**Crystals of space group P-4m2, minimum direct gaps**

The following 7 crystals of space group P-4m2 are listed with their minimum direct gaps, as calculated in VASP with PBE0. Before these calculations, all structures had been relaxed with r2SCAN. The mean atomic mass is not a calculated result. It follows from the formula.

| crystal | mean atomic mass (u) | minimum direct gap (eV) |
|---|---|---|
| GaIn5Sb6 | 115 | 0.932 |
| In2SbAs | 107 | 0.378 |
| GaIn5As6 | 91 | 1.141 |
| Hf3TiO8 | 59 | 4.553 |
| GaIn5N6 | 61 | 1.438 |
| GaIn5P6 | 69 | 2.224 |
| ZrTiCo2As2 | 68 | 2.508 |

Minimum direct gap ranges from 0.378 eV for In2SbAs to 4.553 eV for Hf3TiO8. Crystals with a higher mean atomic mass mostly have a smaller minimum direct gap. One exception: GaIn5Sb6, with mean atomic mass 115 u, has a minimum direct gap of 0.932 eV, while In2SbAs, with mean atomic mass 107 u, has 0.378 eV. So GaIn5Sb6 has the higher mean atomic mass but its minimum direct gap is larger.